The table lists the change in volume per atom, distance to the site's neighbours and density of states near the Fermi level of 19 point defects in crystals that contain niobium. All values were calculated with PBEsol in the unnamed code.

\begin{tabular}{lrrrrr}
\hline
crystal & crystal structure & defect & change in volume (\%) & mean distance to neighbours (Å) & DOS within 0.4 eV of the Fermi level (states/eV per atom) \\
\hline
TaNb2N3 & P-6m2 & 8.33\% O & 0.128 & 2.2361 & 0.1 \\
Ta2NbN3 & P3 & Sb-doped, cell of 36 atoms & 1.141 & 2.2022 & 0.1 \\
TaNb4N5 & P-6m2 & 5\% C & 0.212 & 2.2144 & 0.2 \\
NbSi4C5 & Imm2 & N-doped, cell of 50 atoms & -0.478 & 1.9170 & 0.2 \\
Ta3NbC4 & Cmmm & Pb-doped, cell of 32 atoms & 2.477 & 2.3229 & 0.3 \\
Nb5C2N3 & P-6m2 & Cl-doped, cell of 40 atoms & 1.689 & 2.3657 & 0.3 \\
TaNb2C3 & P2/m & Ti-doped, cell of 24 atoms & -0.711 & 2.1977 & 0.3 \\
TaNbVN3 & P-6 & 11.1\% S & 5.647 & 2.2991 & 0.3 \\
Ti3NbO8 & Cmmm & V-doped, cell of 24 atoms & -0.543 & 1.9743 & 0.4 \\
Nb2AlC & P6\_3/mmc & 25\% Cd & 2.257 & 3.0747 & 0.4 \\
NbSn2 & Fddd & 12.5\% Sb & -0.424 & 3.3507 & 0.5 \\
Nb5Ge3B & P6\_3/mcm & 8.33\% Sb & 1.210 & 2.9406 & 0.5 \\
NbCrW2N4 & P3m1 & 12.5\% S & 4.870 & 2.3998 & 0.5 \\
Ti2NbSi2 & P4/mbm & Sc-doped, cell of 30 atoms & 1.137 & 2.6532 & 0.5 \\
Zr2TaNb5N5 & Pmm2 & Sn-doped, cell of 26 atoms & 1.618 & 2.3304 & 0.6 \\
Nb4Al3 & P6/mmm & Cr-doped, cell of 28 atoms & -0.764 & 3.0213 & 0.8 \\
Nb3W & Pmmm & 4.17\% Ta, −0.8\% biaxial strain in the (100) plane & -0.052 & 2.8028 & 1.0 \\
Nb3Si & Pm-3n & Hf-doped, cell of 32 atoms & 0.680 & 2.9697 & 1.1 \\
TaNbCo8Mo2 & P3m1 & Cr-doped, cell of 36 atoms & -0.407 & 2.7284 & 1.5 \\
\hline
\end{tabular}

The distance to the site's neighbours is largest for NbSn2 with 12.5% Sb and smallest for N-doped NbSi4C5. The values are 3.3507 Å and 1.9170 Å. The distance to the site's neighbours tends to follow the density of states near the Fermi level. It is mostly larger where the density of states near the Fermi level is higher. Check Cr-doped TaNbCo8Mo2 and NbSn2 with 12.5% Sb for yourself. Cr-doped TaNbCo8Mo2 has the higher density of states near the Fermi level (1.5 states/eV per atom, against 0.5 states/eV per atom for NbSn2 with 12.5% Sb), yet its distance to the site's neighbours (2.7284 Å) is smaller than that of NbSn2 with 12.5% Sb (3.3507 Å). Another counterexample is Sn-doped Zr2TaNb5N5 compared with Nb2AlC with 25% Cd. Sn-doped Zr2TaNb5N5 has the higher density of states near the Fermi level (0.6 states/eV per atom vs. 0.4 states/eV per atom). Its distance to the site's neighbours is smaller (2.3304 Å vs. 3.0747 Å). Of the crystals listed, 7 contain nitrogen. Their distance to the site's neighbours averages 2.2925 Å, against 2.6628 Å for the others.